# Values of distance to the site's neighbours and density of states near the Fermi level in point defects in crystals that contain lithium

For 10 point defects in crystals that contain lithium I have put together the distance to the site's neighbours and density of states near the Fermi level below. None of these numbers are measured. They come from PBE calculations run in Quantum ESPRESSO 7.5.

| crystal | crystal structure | defect | mean distance to neighbours (Å) | DOS within 0.4 eV of the Fermi level (states/eV per atom) |
|---|---|---|---|---|
| LiCuAu | Imma | 25% Al | 3.08 | 0.330 |
| LiYZrHf | P3m1 | 25% Ta | 3.16 | 1.094 |
| LiScSn | half-Heusler | Pb-doped, cell of 24 atoms | 3.01 | 0.368 |
| CaLiCu4 | Cmmm | 25% Zr, +0.5% biaxial strain in the (100) plane | 3.14 | 0.497 |
| Li2CuP | P6_3/mmc | Cd-doped, cell of 32 atoms | 2.76 | 0.097 |
| LiSnTeSe | R3m | 25% Br | 2.95 | 0.356 |
| Li2AlPd | F-43m | Zn-doped, cell of 32 atoms | 2.64 | 0.378 |
| BaNaLi4Si2 | Pmm2 | 25% Ga | 2.70 | 0.285 |
| Li2ZrRh4Bi | R-3m | 25% Ag | 3.06 | 0.440 |
| LiCu2P2 | I4/mmm | 10% S | 2.41 | 0.198 |

The density of states near the Fermi level and the distance to the site's neighbours mostly move together in this table, with a higher density of states near the Fermi level usually meaning a larger distance to the site's neighbours. Compare Zn-doped Li2AlPd with LiCuAu with 25% Al: the density of states near the Fermi level is 0.378 states/eV per atom for Zn-doped Li2AlPd and 0.330 states/eV per atom for LiCuAu with 25% Al, so Zn-doped Li2AlPd has the higher density of states near the Fermi level. Even so, its distance to the site's neighbours of 2.64 Å is smaller than the 3.08 Å of LiCuAu with 25% Al. The density of states near the Fermi level ranges from 0.097 states/eV per atom for Cd-doped Li2CuP up to 1.094 states/eV per atom for LiYZrHf with 25% Ta.